## The volume per atom, entropy at 298 K and bulk modulus of crystals of three elements

The volume per atom, entropy at 298 K and bulk modulus of 13 crystals of three elements are given in the table below. None of these values is measured: each was calculated with PBEsol in VASP.

```json
[
  {"crystal": "Mg8GePb3 (Pm-3m)", "volume per atom (Å³)": 25.2, "entropy at 298 K (J/(K·mol of atoms))": 36.24, "bulk modulus (GPa)": 41.86},
  {"crystal": "TlBiSe2 (R-3m)", "volume per atom (Å³)": 28.8, "entropy at 298 K (J/(K·mol of atoms))": 50.86, "bulk modulus (GPa)": 42.54},
  {"crystal": "Ca2NCl (R-3m)", "volume per atom (Å³)": 18.5, "entropy at 298 K (J/(K·mol of atoms))": 25.41, "bulk modulus (GPa)": 64.30},
  {"crystal": "Zn4Se3S (P-43m)", "volume per atom (Å³)": 21.6, "entropy at 298 K (J/(K·mol of atoms))": 34.47, "bulk modulus (GPa)": 68.12},
  {"crystal": "GaBSb2 (P-4m2)", "volume per atom (Å³)": 22.8, "entropy at 298 K (J/(K·mol of atoms))": 30.25, "bulk modulus (GPa)": 71.94},
  {"crystal": "YPbS2 (P4/mmm)", "volume per atom (Å³)": 23.1, "entropy at 298 K (J/(K·mol of atoms))": 39.38, "bulk modulus (GPa)": 74.76},
  {"crystal": "In4SbN3 (P-43m)", "volume per atom (Å³)": 19.4, "entropy at 298 K (J/(K·mol of atoms))": 31.17, "bulk modulus (GPa)": 93.46},
  {"crystal": "ZrAlCu2 (Heusler)", "volume per atom (Å³)": 14.7, "entropy at 298 K (J/(K·mol of atoms))": 33.30, "bulk modulus (GPa)": 140.84},
  {"crystal": "HfNi2Sn (Heusler)", "volume per atom (Å³)": 14.8, "entropy at 298 K (J/(K·mol of atoms))": 39.24, "bulk modulus (GPa)": 172.37},
  {"crystal": "NbPdSi (Pnma)", "volume per atom (Å³)": 14.8, "entropy at 298 K (J/(K·mol of atoms))": 27.71, "bulk modulus (GPa)": 214.15},
  {"crystal": "InPt5P (P4/mmm)", "volume per atom (Å³)": 15.5, "entropy at 298 K (J/(K·mol of atoms))": 38.46, "bulk modulus (GPa)": 235.48},
  {"crystal": "AlB2N3 (P3m1)", "volume per atom (Å³)": 7.4, "entropy at 298 K (J/(K·mol of atoms))": 6.29, "bulk modulus (GPa)": 288.05},
  {"crystal": "TiSiN2 (R-3m)", "volume per atom (Å³)": 8.4, "entropy at 298 K (J/(K·mol of atoms))": 11.28, "bulk modulus (GPa)": 288.28}
]
```

The bulk modulus ranges from 41.86 GPa for Mg8GePb3 up to 288.28 GPa for TiSiN2. The data suggest that the volume per atom tends to decrease as the bulk modulus increases, even if not every crystal follows this. YPbS2 and Ca2NCl are a case where the tendency fails, since YPbS2 has the higher bulk modulus (74.76 GPa compared with 64.30 GPa) but a volume per atom that is larger (23.1 Å³ compared with 18.5 Å³).